## Table of change in volume per atom and substitution energy for zinc-doped crystals that contain arsenic

The table below lists the change in volume per atom and substitution energy of 9 zinc-doped crystals that contain arsenic, calculated with MACE-MPA-0 in MACE.

| crystal | crystal structure | defect | change in volume (%) | substitution energy (eV) |
|---|---|---|---|---|
| Al3BiSbAs | P3m1 | Zn-doped, cell of 24 atoms | 0.118 | 0.2 |
| Ca3Ag3SbAs2 | P-62m | Zn-doped, cell of 54 atoms | −0.239 | 0.1 |
| GaB5As3P3 | P3m1 | Zn-doped, cell of 36 atoms | 0.221 | 1.5 |
| CdAs2 | I4_122 | Zn-doped, cell of 24 atoms | −1.609 | 0.1 |
| Al2Ga2SbAs3 | Amm2 | Zn-doped, cell of 48 atoms | 0.184 | 0.4 |
| GaInSbAs | Pmm2 | Zn-doped, cell of 32 atoms | −0.387 | 0.1 |
| MnCuAs | Pnma | Zn-doped, cell of 24 atoms | 1.206 | 0.3 |
| AlAs | NiAs type | Zn-doped, cell of 36 atoms | 0.121 | 0.6 |
| CdSnAs2 | R-3m | Zn-doped, cell of 28 atoms | −1.236 | 0.1 |

As a rule, though not without exceptions, a higher substitution energy is accompanied by a larger change in volume per atom. A counterexample is provided by Zn-doped AlAs and Zn-doped MnCuAs. The former has the higher substitution energy, 0.6 eV as opposed to 0.3 eV, but the smaller change in volume per atom, 0.121 % as opposed to 1.206 %. Only neutral defects are treated, and the pure elements serve as the reservoir for exchanged atoms.